The lattice parameter a and Fermi velocity of crystals with the rock-salt structure from calculation

I ran r2SCAN+D3(BJ) calculations in GPAW for 9 crystals with the rock-salt structure, and the table gives their lattice parameter a and Fermi velocity.

| crystal | a (Å) | mean Fermi velocity (×10⁵ m/s) |
|---|---|---|
| HgTe | 6.056 | 8.1 |
| AlAs | 5.235 | 7.5 |
| GeC | 4.323 | 7.1 |
| BeTe | 5.322 | 6.9 |
| HgCl | 5.902 | 6.1 |
| HgF | 5.189 | 6.0 |
| HgS | 5.503 | 5.1 |
| AuBr | 5.726 | 4.1 |
| HgO | 4.856 | 3.2 |

At the top of the Fermi velocity range is HgTe with 8.1 ×10⁵ m/s, and at the bottom is HgO with 3.2 ×10⁵ m/s. I see no clear connection between the Fermi velocity and the lattice parameter a of these crystals.